Below are the effective hole mass and effective electron mass of 6 crystals that contain germanium. We calculated them with revPBE, using GPAW. Before these calculations, each crystal structure had been relaxed with rev-vdW-DF2.

```
crystal   structure  hole mass (mₑ)  electron mass (mₑ)
Ge2SeS       Pmc2_1             0.4                0.25
Ge2SeS       P2_1/m             0.5                0.26
GeS            Pnma             0.5                0.26
ZnGeO2       Cmc2_1             0.7                0.35
Sc2Ge2S5      P-3m1             0.5                0.39
MgGeO2       Cmc2_1             1.0                0.41
```

On the whole, a crystal with a larger effective electron mass also has a larger effective hole mass. This is a tendency, not a law. Sc2Ge2S5 and ZnGeO2 break the pattern. With 0.39 mₑ against 0.35 mₑ, Sc2Ge2S5 has the larger effective electron mass. Its effective hole mass of 0.5 mₑ is smaller than the 0.7 mₑ of ZnGeO2. The effective electron mass ranges from 0.25 mₑ for Ge2SeS (Pmc2_1) to 0.41 mₑ for MgGeO2.